Calculations with r2SCAN in VASP 6.6.1 gave Fermi velocity and density of states near the Fermi level for 9 crystals of two elements. The table collects the results. Relaxation of the structures was done separately, with r2SCAN+rVV10. The mean atomic mass is not a calculated result. It follows from the formula.

| crystal | structure | mean Fermi velocity (×10⁵ m/s) | DOS within 0.2 eV of the Fermi level (states/eV per atom) | mean atomic mass (u) |
|---|---|---|---|---|
| MoS2 | R-3m | 3.578 | 0.5 | 53.36 |
| NiSe | P4/nmm | 2.930 | 1.3 | 68.83 |
| CuSe | P4/nmm | 4.518 | 0.7 | 71.26 |
| AuO2 | Fmmm | 2.522 | 0.8 | 76.32 |
| AuO2 | R-3m | 2.431 | 0.7 | 76.32 |
| VTe2 | CdI2 type | 2.461 | 0.7 | 102.05 |
| HgS | rock salt | 5.360 | 0.4 | 116.33 |
| PtTe2 | CdI2 type | 5.512 | 0.4 | 150.09 |
| PtTe | R-3m | 8.325 | 0.4 | 161.34 |

- The Fermi velocity and the density of states near the Fermi level tend to move in opposite directions in this table.
- The tendency fails for NiSe and AuO2 (R-3m). The Fermi velocity is 2.930 ×10⁵ m/s for NiSe and 2.431 ×10⁵ m/s for AuO2 (R-3m). The density of states near the Fermi level is 1.3 states/eV per atom for NiSe and 0.7 states/eV per atom for AuO2 (R-3m), so that of NiSe is higher.
- Averaged over the 3 crystals that contain tellurium, the Fermi velocity is 5.433 ×10⁵ m/s. Averaged over the others, it is 3.556 ×10⁵ m/s.
- The Fermi velocity is highest for PtTe (8.325 ×10⁵ m/s). It is lowest for AuO2 (R-3m) (2.431 ×10⁵ m/s).